We ran PET-OMAD-S calculations in UPET for 10 crystals of two elements, and the table shows the resulting density and mean nearest-neighbour distance. The mean atomic mass column needs no calculation of its own, since the formula fixes it.

| crystal | structure | density (g/cm³) | mean nearest-neighbour distance (Å) | mean atomic mass (u) |
|---|---|---|---|---|
| In3Pt2 | P-3m1 | 12.301 | 2.72 | 147 |
| ZnPb4 | Ccce | 10.551 | 2.90 | 179 |
| Ag3As | Cu3Au type | 9.728 | 2.89 | 100 |
| PbF2 | Pnma | 8.610 | 2.44 | 82 |
| TaAl2 | I4/mmm | 7.922 | 2.79 | 78 |
| NiO | rock salt | 7.199 | 2.05 | 37 |
| AlMo | Cmmm | 6.855 | 2.68 | 61 |
| VO | rock salt | 6.344 | 2.06 | 33 |
| MoO3 | Pnna | 4.376 | 1.78 | 36 |
| SiC2 | Imm2 | 3.308 | 1.68 | 17 |

The density spans from 3.308 g/cm³ for SiC2 up to 12.301 g/cm³ for In3Pt2. On the whole, mean atomic mass and density rise together here: a higher mean atomic mass usually comes with a higher density.

The trend does not hold for ZnPb4 and In3Pt2. ZnPb4 has a higher mean atomic mass than In3Pt2 (179 u and 147 u). Its density of 10.551 g/cm³ is still lower than the 12.301 g/cm³ of In3Pt2. Although its atoms are heavier, ZnPb4 is the less dense of the two because they take up more room, 28.1 Å³ per atom against 19.8 Å³ for In3Pt2.